Each row of the table is one of 9 crystals with the hcp structure. The columns hold lattice parameter c, mean nearest-neighbour distance and Fermi velocity. These were obtained from calculations with rev-vdW-DF2 in CP2K 2026.2.

```json
[
  {"crystal": "Ti", "c (Å)": 4.617, "mean nearest-neighbour distance (Å)": 2.858, "mean Fermi velocity (×10⁵ m/s)": 2.736},
  {"crystal": "Lu", "c (Å)": 5.371, "mean nearest-neighbour distance (Å)": 3.343, "mean Fermi velocity (×10⁵ m/s)": 2.999},
  {"crystal": "Sr", "c (Å)": 7.050, "mean nearest-neighbour distance (Å)": 4.259, "mean Fermi velocity (×10⁵ m/s)": 3.107},
  {"crystal": "Hf", "c (Å)": 5.082, "mean nearest-neighbour distance (Å)": 3.139, "mean Fermi velocity (×10⁵ m/s)": 3.879},
  {"crystal": "Ta", "c (Å)": 5.120, "mean nearest-neighbour distance (Å)": 2.886, "mean Fermi velocity (×10⁵ m/s)": 5.067},
  {"crystal": "Os", "c (Å)": 4.325, "mean nearest-neighbour distance (Å)": 2.679, "mean Fermi velocity (×10⁵ m/s)": 7.889},
  {"crystal": "Sb", "c (Å)": 5.428, "mean nearest-neighbour distance (Å)": 3.381, "mean Fermi velocity (×10⁵ m/s)": 10.378},
  {"crystal": "In", "c (Å)": 5.425, "mean nearest-neighbour distance (Å)": 3.357, "mean Fermi velocity (×10⁵ m/s)": 12.804},
  {"crystal": "Al", "c (Å)": 4.805, "mean nearest-neighbour distance (Å)": 2.837, "mean Fermi velocity (×10⁵ m/s)": 14.817}
]
```

Crystals with a larger mean nearest-neighbour distance mostly have a larger lattice parameter c as well. The tendency does not hold for every pair. For Ti, the mean nearest-neighbour distance is larger than for Al (2.858 Å and 2.837 Å), but the lattice parameter c is smaller (4.617 Å and 4.805 Å). The lattice parameter c is largest for Sr (7.050 Å) and smallest for Os (4.325 Å).